## Density and maximum zone-centre phonon frequency without LO shift of crystals of two elements

I calculated the density and maximum zone-centre phonon frequency without LO shift of 12 crystals of two elements with PBEsol, using VASP, and collect the results in the table below.

```
crystal     structure  density (g/cm³)  max. phonon at Γ, no LO shift (cm⁻¹)
SnS           WC type            5.389                                   129
Sr2Bi          I4/mmm            5.614                                   135
YSc           WC type            4.064                                   193
Ta2Ni    antifluorite           13.739                                   207
YMg         CsCl type            3.545                                   229
AlAg             P2/m            6.921                                   269
MgZr        CsCl type            4.522                                   270
Nb3Si      Cu3Au type            7.705                                   286
PtSi            P2_13           12.600                                   308
LiPd          WC type            6.982                                   416
VF2            rutile            4.059                                   471
OsO3        ReO3 type            7.526                                   766
```

Knowing the density of a crystal here gives no clear indication of its maximum zone-centre phonon frequency without LO shift. At 766 cm⁻¹, the maximum zone-centre phonon frequency without LO shift of OsO3 is the highest in the table. The lowest maximum zone-centre phonon frequency without LO shift, 129 cm⁻¹, belongs to SnS. The crystals YSc and VF2 have nearly the same density, 4.064 g/cm³ and 4.059 g/cm³, yet their maximum zone-centre phonon frequencies without LO shift differ clearly, 193 cm⁻¹ against 471 cm⁻¹.